### Single layers: band gap and mean nearest-neighbour distance

Using Quantum ESPRESSO and rVV10, we calculated the band gap and mean nearest-neighbour distance of 13 single layers, and the table that follows lists them for each crystal.

| crystal | band gap (eV) | mean nearest-neighbour distance (Å) |
|---|---|---|
| BAs | 0.8 | 1.9686 |
| SiPbTeC | 0.5 | 2.1661 |
| MoS2 | 1.6 | 2.4345 |
| TaS2 | 0.0 | 2.4992 |
| NbS2 | 0.0 | 2.5045 |
| MoTeS | 0.9 | 2.5611 |
| InS | 1.6 | 2.5666 |
| YSiTe3 | 0.9 | 2.6341 |
| HfSe2 | 0.7 | 2.7056 |
| Sb2S3 | 0.8 | 2.7518 |
| Bi2S3 | 1.1 | 2.8151 |
| HfTe2 | 0.0 | 2.9236 |
| PbBr2 | 2.7 | 3.0734 |

If you compare the band gap with the mean nearest-neighbour distance, you will not find a consistent pattern in this table.